## Computed band gaps of selected crystals that contain magnesium

Using VASP 6.6.1 with G0W0@PBE, the band gaps of 7 crystals that contain magnesium were calculated, and they are listed in the following table. Before these calculations, the structures were relaxed with a different method, PBEsol. The mean atomic mass was not calculated with the method above. It follows from the chemical formula.

\begin{tabular}{lrr}
\hline
crystal & band gap (eV) & mean atomic mass (u) \\
\hline
MgHgS2 (P6\_3mc) & 1.429 & 72 \\
MgCdS2 (P-4m2) & 3.337 & 50 \\
MgH2 (rutile) & 5.652 & 9 \\
MgF2 (fluorite) & 10.295 & 21 \\
MgPbTeSe (R3m) & 0.913 & 110 \\
MgSe (wurtzite) & 4.141 & 52 \\
LiMgN (half-Heusler) & 3.586 & 15 \\
\hline
\end{tabular}

Crystals with a higher mean atomic mass mostly have a smaller band gap. MgF2 and MgH2 break the pattern. The mean atomic mass is 21 u for MgF2 and 9 u for MgH2, yet the band gap of MgF2, 10.295 eV, is larger than the 5.652 eV of MgH2. The band gap of MgF2, 10.295 eV, is the largest value in the table, and that of MgPbTeSe, 0.913 eV, is the smallest.